This page collects calculated density of states near the Fermi level and Fermi velocity for 10 elemental crystals. The calculations were carried out in FLEUR at the WC level. The crystal structures had been relaxed with PBE before these calculations.

| crystal | structure | DOS within 0.2 eV of the Fermi level (states/eV per atom) | mean Fermi velocity (×10⁵ m/s) |
|---|---|---|---|
| Sm | R-3m | 7.738 | 0.6 |
| Ti | hcp | 1.104 | 2.7 |
| Ti | bcc | 2.310 | 3.0 |
| Zr | hcp | 1.044 | 3.2 |
| V | bcc | 1.793 | 3.9 |
| Fe | bcc | 0.968 | 4.0 |
| Li | bcc | 0.477 | 8.4 |
| Na | hcp | 0.466 | 10.2 |
| Ge | Pm-3m | 0.485 | 14.1 |
| Te | Pm-3m | 0.575 | 15.7 |

The Fermi velocity of Te, 15.7 ×10⁵ m/s, is the highest value in the table. At the other end, 0.6 ×10⁵ m/s is obtained for Sm. Crystals with a higher density of states near the Fermi level tend to have a lower Fermi velocity. An exception is found for Te and Li: the density of states near the Fermi level of Te is higher (0.575 states/eV per atom against 0.477 states/eV per atom), yet its Fermi velocity is higher (15.7 ×10⁵ m/s against 8.4 ×10⁵ m/s).